Calculated longitudinal speed of sound, bulk modulus, Poisson's ratio and shear modulus for crystals that contain silicon

The table lists longitudinal speed of sound, bulk modulus, Poisson's ratio and shear modulus for 19 crystals that contain silicon, calculated with r2SCAN in GPAW 26.7.0.

| crystal | structure | longitudinal speed of sound (km/s) | bulk modulus (GPa) | Poisson's ratio | shear modulus (GPa) |
|---|---|---|---|---|---|
| Ca3SiS | Imma | 5.546 | 40.97 | 0.3109 | 17.7 |
| ZnAg2SiS4 | I-4 | 4.686 | 68.70 | 0.3652 | 20.4 |
| SiSn | rock salt | 4.496 | 73.56 | 0.3296 | 28.3 |
| ZnSiBiSb | I2_12_12_1 | 3.870 | 51.52 | 0.2558 | 30.1 |
| SiSn | zinc blende | 5.170 | 63.58 | 0.2279 | 42.3 |
| Li2Ga2SiGe | P-4m2 | 5.558 | 61.54 | 0.1885 | 48.4 |
| ZnSiAs2 | I-42d | 5.519 | 77.94 | 0.2394 | 49.2 |
| ZnSiAsP | I2_12_12_1 | 6.203 | 85.79 | 0.2384 | 54.4 |
| SiGe3 | P-4m2 | 5.840 | 78.72 | 0.2005 | 58.9 |
| ZnSiP2 | I-42d | 7.160 | 94.52 | 0.2368 | 60.4 |
| Be2SiGeAs4 | I-4 | 6.020 | 81.21 | 0.2011 | 60.6 |
| Si5Ge3 | P-43m | 7.006 | 87.40 | 0.2058 | 64.0 |
| Be2SiGeAs2P2 | P1 | 6.864 | 88.41 | 0.1992 | 66.5 |
| Si7C | P-43m | 9.415 | 112.43 | 0.2082 | 81.5 |
| NbSi | Cmmm | 6.677 | 172.00 | 0.2887 | 84.6 |
| CoSi | P2_13 | 7.885 | 248.19 | 0.2757 | 130.9 |
| NbSi2 | I4/mmm | 8.075 | 179.07 | 0.1889 | 140.6 |
| GeSiC2 | P3m1 | 9.888 | 214.83 | 0.1720 | 180.3 |
| Si3C5 | P-43m | 13.112 | 251.23 | 0.1471 | 231.8 |

The shear modulus is highest for Si3C5 at 231.8 GPa and lowest for Ca3SiS at 17.7 GPa. A higher shear modulus tends to go with a higher bulk modulus in this set. Counterexample: Li2Ga2SiGe, shear modulus 48.4 GPa, bulk modulus 61.54 GPa, against SiSn (rock salt), shear modulus 28.3 GPa, bulk modulus 73.56 GPa. The shear modulus is higher for Li2Ga2SiGe, the bulk modulus lower. For the remaining entries the mean shear modulus is 59.8 GPa, against 164.5 GPa for the 3 that contain carbon.